Computed isotopically pure lattice thermal conductivity at 300 K and Grüneisen parameter for crystals that contain silicon

The table below lists the isotopically pure lattice thermal conductivity at 300 K and Grüneisen parameter of 6 crystals that contain silicon, calculated with r2SCAN in VASP.

```
crystal    structure  lattice thermal conductivity at 300 K, single isotopes (W/(m K))  Grüneisen parameter at 300 K
SiC           P6_3mc                                                               455                         0.733
SiGe     zinc blende                                                               206                         0.667
SiO2          P3_221                                                                 7                         0.629
SiGe           P-6m2                                                               101                         0.629
Si7Sn           Amm2                                                                56                         0.542
Si7Ge           Amm2                                                                82                         0.538
```

The largest Grüneisen parameter belongs to SiC (0.733), the smallest to Si7Ge (0.538). Across the table, the Grüneisen parameter is usually larger where the isotopically pure lattice thermal conductivity at 300 K is higher. Against this tendency, the Grüneisen parameter of Si7Ge is smaller than that of SiO2, 0.538 as opposed to 0.629, even though Si7Ge has the higher isotopically pure lattice thermal conductivity at 300 K of the two (82 W/(m K) as opposed to 7 W/(m K)).